Using VASP with r2SCAN, the volume per atom, minimum direct gap and density were calculated for 11 crystals that contain phosphorus, and the results are collected below.

| crystal | structure | volume per atom (Å³) | minimum direct gap (eV) | density (g/cm³) |
|---|---|---|---|---|
| CdSiP2 | I-42d | 21.2 | 1.61 | 3.96 |
| Al2InAsP2 | Cm | 22.8 | 2.01 | 3.70 |
| Al2BP3 | Imm2 | 17.3 | 1.49 | 2.52 |
| HgP4 | P2_1/c | 21.7 | 0.92 | 4.97 |
| Li6PClO5 | F-43m | 10.6 | 6.41 | 2.27 |
| MgSnBiP | I2_12_12_1 | 30.3 | 0.27 | 5.24 |
| Al2GaSb2P | Imm2 | 26.1 | 0.88 | 4.23 |
| ZnGeP2 | P-4m2 | 19.8 | 0.63 | 4.19 |
| InP | R-3m | 25.9 | 0.95 | 4.67 |
| Ga2CuPS2 | I-4m2 | 19.2 | 0.78 | 4.30 |
| Al3GaP4 | Cc | 20.4 | 1.92 | 2.79 |

Crystals with a larger minimum direct gap tend to have a lower density. HgP4 and ZnGeP2 run against this tendency. The minimum direct gap of HgP4 is larger (0.92 eV against 0.63 eV), yet its density is higher (4.97 g/cm³ against 4.19 g/cm³).